In this table you will find 11 films that contain aluminium. I computed their density of states near the Fermi level and work function with PBEsol, running PySCF.

```
crystal         crystal structure                     film  DOS within 0.2 eV of the Fermi level (states/eV per atom)  work function (eV)
NbAlRu2(110)              Heusler                    4.3 Å                                                      0.766               4.812
Al3Rh(111)             Cu3Au type                    4.4 Å                                                      0.352               4.976
AlAu2Sn(11-20)              P-6m2                    4.1 Å                                                      0.396               4.520
TaAlSi(001)                     –   8 Å, Al at the surface                                                      0.268               3.146
Al2Cu(001)                   P2/m                    6.6 Å                                                      0.489               4.538
AlIr(110)                       –  11 Å, Al at the surface                                                      0.320               5.251
Ti3Al2(0001)                    –  12 Å, Al at the surface                                                      0.724               4.878
Al3Pt2Ir5(110)                  –  11 Å, Pt at the surface                                                      0.553               5.889
Al2WMoSi2(100)                  –   8 Å, Al at the surface                                                      0.701               3.503
AlAg(10-10)                  R-3m                    5.9 Å                                                      0.346               4.335
NbAl2WSi2(100)                  –   8 Å, Al at the surface                                                      0.488               3.350
```

In this set, the density of states near the Fermi level and the work function appear to vary independently of each other. The density of states near the Fermi level ranges from 0.268 states/eV per atom for TaAlSi(001) up to 0.766 states/eV per atom for NbAlRu2(110). I would single out Al2Cu(001) and NbAl2WSi2(100): close in density of states near the Fermi level (0.489 states/eV per atom, 0.488 states/eV per atom), clearly apart in work function (4.538 eV, 3.350 eV).